For 10 crystals of space group P4mm we give the degree of spin polarisation near the Fermi level and mean nearest-neighbour distance. All values were computed with PBEsol using the unnamed code.

| crystal | degree of spin polarisation (%) | mean nearest-neighbour distance (Å) |
|---|---|---|
| ZrFeBC | 56.21 | 1.844 |
| AlGaCo2Cu2Ru2 | 42.89 | 2.478 |
| CoPtRhRu | 23.84 | 2.580 |
| Fe2Co3Ag3 | 53.80 | 2.500 |
| Al3CoAgPt | 0.92 | 2.570 |
| Mn2Ni3Ir3 | 18.42 | 2.519 |
| Al3Co3Ni2 | 50.23 | 2.394 |
| Co3Ag3Sn2 | 63.33 | 2.613 |
| Co3Au3Sb2 | 48.66 | 2.648 |
| V2Mn2SiGe | 45.35 | 2.372 |

The degree of spin polarisation near the Fermi level does not follow the mean nearest-neighbour distance in any evident way in these data.